### Sheets that contain selenium: computed effective hole mass, effective electron mass and minimum direct gap

The table below gives the effective hole mass, effective electron mass and minimum direct gap of 6 sheets that contain selenium, all calculated with PBE+D3(BJ) in GPAW 26.7.0.

```
crystal             form  hole mass (mₑ)  electron mass (mₑ)  minimum direct gap (eV)
Ga2InSe2S   single layer           2.566               0.198                    2.047
WMo2Se3S3   single layer           0.582               0.535                    1.647
GeSn2Se4S2  single layer           0.375               0.339                    0.385
Bi2Se3          2 layers           0.422               0.104                    0.520
YInSe2S     single layer           0.423               0.470                    2.030
PtSnSeS3        2 layers           0.764               0.716                    1.108
```

Ga2InSe2S has the largest minimum direct gap in the table (2.047 eV). The smallest minimum direct gap belongs to GeSn2Se4S2 (0.385 eV). There is a tendency for the effective hole mass to be larger in crystals whose minimum direct gap is larger. YInSe2S and PtSnSeS3 go against this. The minimum direct gap of YInSe2S is larger (2.030 eV against 1.108 eV), but its effective hole mass is smaller (0.423 mₑ against 0.764 mₑ). Ga2InSe2S and YInSe2S have nearly the same minimum direct gap (2.047 eV and 2.030 eV) but clearly different effective hole masses (2.566 mₑ and 0.423 mₑ).